### Crystals that contain arsenic: band gap, bulk modulus and volume per atom

The table below gives calculated band gap, bulk modulus and volume per atom for 13 crystals that contain arsenic, obtained with r2SCAN as implemented in the unnamed plane-wave code.

| crystal | band gap (eV) | bulk modulus (GPa) | volume per atom (Å³) |
|---|---|---|---|
| CsBa2AsBr2 (P-6m2) | 1.4 | 22.00 | 41.429 |
| CaInAsSe (R3m) | 0.7 | 42.98 | 31.869 |
| In4As3P (Pm) | 0.3 | 60.12 | 27.769 |
| LiZnAs (half-Heusler) | 1.2 | 61.11 | 17.159 |
| ZnCdSn2As2P2 (P1) | 0.5 | 63.54 | 25.355 |
| Al2InAs2P (P3m1) | 1.8 | 73.17 | 23.804 |
| Ga6SbAs2P3 (C2) | 1.1 | 75.15 | 22.365 |
| Al2In2AsP3 (Cmm2) | 1.6 | 75.78 | 23.566 |
| Th4As3PTe4 (I-42m) | 0.0 | 77.64 | 27.416 |
| SrNiWAs2 (I-4m2) | 0.0 | 80.34 | 20.165 |
| Al3AsP2 (Imm2) | 1.8 | 85.49 | 21.294 |
| Al6AsN5 (P31m) | 3.5 | 174.00 | 11.903 |
| Nb2AsP (P-6m2) | 0.0 | 179.69 | 16.787 |

Of the crystals listed, CsBa2AsBr2 has the lowest bulk modulus (22.00 GPa) and Nb2AsP the highest (179.69 GPa). There is a broad tendency for a larger volume per atom to go with a lower bulk modulus. The trend does not hold for Th4As3PTe4 and LiZnAs. Although Th4As3PTe4 has the larger volume per atom of the two (27.416 Å³ versus 17.159 Å³), its bulk modulus of 77.64 GPa is higher than that of LiZnAs (61.11 GPa).